This memo covers 8 crystals that contain strontium. Their mean nearest-neighbour distance and density of states near the Fermi level were calculated with VASP using r2SCAN, and the results are tabulated below.

```json
[
  {"crystal": "Sr2HgH6 (I4/mmm)", "mean nearest-neighbour distance (Å)": 2.16, "DOS within 0.2 eV of the Fermi level (states/eV per atom)": 0.01},
  {"crystal": "Sr2NbBiO6 (P4/mmm)", "mean nearest-neighbour distance (Å)": 2.23, "DOS within 0.2 eV of the Fermi level (states/eV per atom)": 0.12},
  {"crystal": "SrCu2As2 (P-3m1)", "mean nearest-neighbour distance (Å)": 2.53, "DOS within 0.2 eV of the Fermi level (states/eV per atom)": 0.66},
  {"crystal": "SrPtSi3 (I4mm)", "mean nearest-neighbour distance (Å)": 2.59, "DOS within 0.2 eV of the Fermi level (states/eV per atom)": 0.28},
  {"crystal": "SrAl2GaAs (P3m1)", "mean nearest-neighbour distance (Å)": 2.65, "DOS within 0.2 eV of the Fermi level (states/eV per atom)": 0.19},
  {"crystal": "Sr2Pd4SbAs2P (P4mm)", "mean nearest-neighbour distance (Å)": 2.68, "DOS within 0.2 eV of the Fermi level (states/eV per atom)": 0.41},
  {"crystal": "SrCu2Sb2 (P-3m1)", "mean nearest-neighbour distance (Å)": 2.74, "DOS within 0.2 eV of the Fermi level (states/eV per atom)": 0.46},
  {"crystal": "SrMg (CsCl type)", "mean nearest-neighbour distance (Å)": 3.63, "DOS within 0.2 eV of the Fermi level (states/eV per atom)": 0.88}
]
```

- The highest density of states near the Fermi level belongs to SrMg (0.88 states/eV per atom) and the lowest to Sr2HgH6 (0.01 states/eV per atom).
- A higher density of states near the Fermi level tends to go with a larger mean nearest-neighbour distance, although not in every case.
- SrCu2As2 and SrAl2GaAs are an exception: the density of states near the Fermi level of SrCu2As2 is higher (0.66 states/eV per atom against 0.19 states/eV per atom), but its mean nearest-neighbour distance of 2.53 Å is smaller than that of SrAl2GaAs (2.65 Å).